C-axis product of resistivity and mean free path, Debye temperature and c-axis phonon-limited resistivity at 300 K of crystals of two elements

Below are the c-axis product of resistivity and mean free path, Debye temperature and c-axis phonon-limited resistivity at 300 K for 7 crystals of two elements. I computed every value with PBEsol in the unnamed plane-wave code.

```
crystal  structure  c-axis product of resistivity and mean free path (×10⁻¹⁶ Ω m²)  elastic Debye temperature (K)  c-axis phonon-limited resistivity at 300 K (μΩ cm)
Ta2Co       I4/mcm                                                          12.529                          317.0                                                  40
Cu2Ir       I4/mmm                                                          17.771                          340.5                                                  26
Ir3Si2       P-3m1                                                          15.447                          379.1                                                   5
CoSn        P6/mmm                                                           5.633                          390.1                                                   4
NbMo        P4/mmm                                                           8.958                          396.7                                                   7
TiAl     NiAs type                                                          11.409                          449.9                                                  61
Rh5Mo        P-62m                                                           4.841                          465.2                                                  11
```

Where the c-axis product of resistivity and mean free path is larger, the Debye temperature is usually lower. The rule is not strict. Compare TiAl and CoSn. The c-axis product of resistivity and mean free path of TiAl is larger (11.409 ×10⁻¹⁶ Ω m² against 5.633 ×10⁻¹⁶ Ω m²), and still its Debye temperature is higher (449.9 K against 390.1 K). I get the lowest Debye temperature for Ta2Co (317.0 K) and the highest Debye temperature for Rh5Mo (465.2 K).